## Crystals of space group Pmmn: density and mean nearest-neighbour distance

We calculated the density and mean nearest-neighbour distance of 10 crystals of space group Pmmn. The method was r2SCAN, and the program was GPAW. Unlike the other columns, the mean atomic mass is not computed. It is fixed by the composition.

```
crystal  density (g/cm³)  mean nearest-neighbour distance (Å)  mean atomic mass (u)
InAu3              15.79                               2.9245                176.43
Au3Pb              15.52                               2.8887                199.53
ReB2               12.63                               1.9373                 69.28
Cu2AuSn            11.62                               2.7061                110.69
Cu3Pb              10.64                               2.5800                 99.46
Cu3Sn               9.10                               2.6203                 77.34
TaNbP2              8.60                               2.5085                 83.95
RuB2                7.58                               1.9308                 40.90
Al4CuIr             6.13                               2.5104                 60.62
RbNaO2              3.35                               2.0610                 35.11
```

The density generally increases with the mean atomic mass. This holds for most, though not necessarily all, of the crystals. The trend does not hold for Cu3Pb and ReB2. Cu3Pb has a higher mean atomic mass than ReB2 (99.46 u and 69.28 u). Its density of 10.64 g/cm³ is still lower than the 12.63 g/cm³ of ReB2. The heavier atoms of Cu3Pb do not make it the denser crystal. Each atom takes up more room, with 15.52 Å³ against 9.11 Å³ for ReB2. This difference in volume fully accounts for the lower density of Cu3Pb. Splitting the table helps here. The 3 crystals that contain gold average 14.31 g/cm³ in density, and the rest average 8.29 g/cm³. Of all crystals listed, InAu3 has the highest density (15.79 g/cm³). RbNaO2 has the lowest density (3.35 g/cm³).